Band gaps of crystals of space group Pmm2 that contain bismuth

This table holds the band gaps that I calculated for 6 crystals of space group Pmm2 that contain bismuth. The calculations were done with MS2 in VASP 6.6.1. I took the crystal structures from a previous relaxation with PBEsol. Unlike the other values, the mean atomic mass follows from the formula alone.

```
crystal,band gap (eV),mean atomic mass (u)
NbPb2BiO6,1.5,81.23
Sr2NbBiO6,1.4,57.31
TaNb3Bi4,0.0,161.95
Ba2NbBiO6,1.4,67.25
Ca2NbBiO6,1.6,47.80
Cd3BiP,0.0,115.44
```

Sorting by band gap shows a tendency: the crystals with a larger band gap mostly have a lower mean atomic mass. An exception is NbPb2BiO6: its band gap (1.5 eV) is larger than that of Sr2NbBiO6 (1.4 eV), yet its mean atomic mass (81.23 u) is higher than that of Sr2NbBiO6 (57.31 u).